The table below lists band gap and mean nearest-neighbour distance for 12 films that contain arsenic. All values were calculated with r2SCAN in VASP.

```
crystal	crystal structure	film	band gap (eV)	mean nearest-neighbour distance (Å)
AlInAs2(10-10)	P-3m1	6.7 Å	0.0	2.65
GaIn2Sb2As(010)	Imm2	8.6 Å	0.0	2.79
TaAsP(100)	C2/m	4.0 Å	0.0	2.51
Al2GaSb2As(100)	Imm2	6.4 Å	0.4	2.52
Al2InSb2As(010)	Cm	6.6 Å	0.4	2.56
In3As2N(100)	I-4m2	4.1 Å	0.5	2.34
In3SbAsP(010)	Cm	6.6 Å	0.7	2.61
Al2In3As3P2(010)	Cm	6.2 Å	0.9	2.44
Al2BAsP2(100)	Imm2	9.2 Å	1.2	2.12
ZnAlAsSe(11-20)	R3m	8.0 Å	2.2	2.40
YAsO4(110)	I4_1/amd	5.0 Å	4.3	1.79
KAsF6(11-20)	R-3	7.4 Å	6.5	1.87
```

Crystals with a larger mean nearest-neighbour distance tend to have a smaller band gap. In3SbAsP(010) and TaAsP(100) go against this trend: In3SbAsP(010) has the larger mean nearest-neighbour distance of the two (2.61 Å against 2.51 Å), yet its band gap is larger (0.7 eV against 0.0 eV). At the two ends of the mean nearest-neighbour distance range sit GaIn2Sb2As(010), with 2.79 Å, and YAsO4(110), with 1.79 Å.